Calculated values of mean nearest-neighbour distance and lattice parameter c for 6 crystals of space group P-4m2 that contain phosphorus follow. All runs used PBE+D3(BJ) in Quantum ESPRESSO.

| crystal | mean nearest-neighbour distance (Å) | c (Å) |
|---|---|---|
| Al2PN | 2.055 | 4.874 |
| In2PN | 2.297 | 5.424 |
| Ga2AsP | 2.392 | 5.557 |
| AlInP2 | 2.417 | 5.674 |
| AlSbP2 | 2.441 | 6.266 |
| In2AsP | 2.583 | 5.997 |

As a rule, a larger lattice parameter c goes with a larger mean nearest-neighbour distance in this table. One exception: AlSbP2 has a larger lattice parameter c than In2AsP (6.266 Å against 5.997 Å), while its mean nearest-neighbour distance is smaller (2.441 Å against 2.583 Å). The largest lattice parameter c belongs to AlSbP2, the smallest to Al2PN.